Here are 9 crystals of space group Immm. For each I give the density, Debye temperature and volume per atom as I calculated them at the PET-OMat-S level with UPET.

| crystal | density (g/cm³) | elastic Debye temperature (K) | volume per atom (Å³) |
|---|---|---|---|
| Hf3Ti4N7 | 9.2 | 593.04 | 10.6 |
| CoNi4Si10 | 4.8 | 433.24 | 13.1 |
| TaW3Si8 | 9.5 | 545.67 | 13.9 |
| TiVGe2 | 6.6 | 333.01 | 15.4 |
| Ru2MoSi6 | 6.4 | 450.73 | 13.5 |
| Y2Se3 | 4.6 | 232.62 | 29.6 |
| Al3CoNiRh | 6.7 | 402.43 | 12.5 |
| Co2NiPd2Si10 | 5.2 | 346.59 | 14.1 |
| Co2Ni5 | 9.1 | 489.89 | 10.8 |

There is a loose tendency for crystals with a higher Debye temperature to have a higher density too. One case that goes against this is CoNi4Si10 and TiVGe2: CoNi4Si10 has the higher Debye temperature of the two (433.24 K against 333.01 K), yet its density of 4.8 g/cm³ is lower than the 6.6 g/cm³ of TiVGe2. Ru2MoSi6 is another exception: its Debye temperature is higher than that of Al3CoNiRh (450.73 K against 402.43 K), yet its density is lower (6.4 g/cm³ against 6.7 g/cm³). Of all the crystals here, Hf3Ti4N7 has the highest Debye temperature, 593.04 K, and Y2Se3 the lowest Debye temperature, 232.62 K.